## Electron affinity, ionisation energy and minimum direct gap of films that contain tellurium

The table lists electron affinity, ionisation energy and minimum direct gap for 10 films that contain tellurium. All values were calculated with SCAN in VASP. The geometries come from an earlier relaxation with PBE.

| crystal | crystal structure | film | electron affinity (eV) | ionisation energy (eV) | minimum direct gap (eV) |
|---|---|---|---|---|---|
| Zn2Cd3TeSe4(010) | Cm | 8.6 Å | 4.11 | 5.90 | 1.79 |
| Cd3Te2Se(10-10) | – | 12 Å, Se at the surface | 4.43 | 5.77 | 1.35 |
| Na2Li4Te3(111) | – | 11 Å, Na at the surface | 0.84 | 2.89 | 2.05 |
| Cd6Te5Se(10-10) | P31m | 13.9 Å | 4.15 | 5.64 | 1.48 |
| Sn4PbTe5(110) | I4/mmm | 12.9 Å | 3.64 | 4.22 | 0.58 |
| Cd5Te4S(11-20) | R3m | 6.9 Å | 3.91 | 5.61 | 1.70 |
| Cd2TeSe(10-10) | – | 8 Å, Te at the surface | 4.06 | 5.30 | 1.24 |
| CdTe(110) | zinc blende | 11.7 Å | 3.98 | 5.48 | 1.50 |
| GeSnTeS(11-20) | R3m | 8.3 Å | 3.98 | 4.99 | 1.15 |
| CdHgTeSe(11-20) | R3m | 9.1 Å | 4.39 | 5.49 | 1.10 |

Sort the rows by ionisation energy, and the electron affinity mostly rises along with it. Cd5Te4S(11-20) breaks the tendency. With 5.61 eV, its ionisation energy is higher than the 5.30 eV of Cd2TeSe(10-10). Its electron affinity of 3.91 eV is smaller than the 4.06 eV of Cd2TeSe(10-10).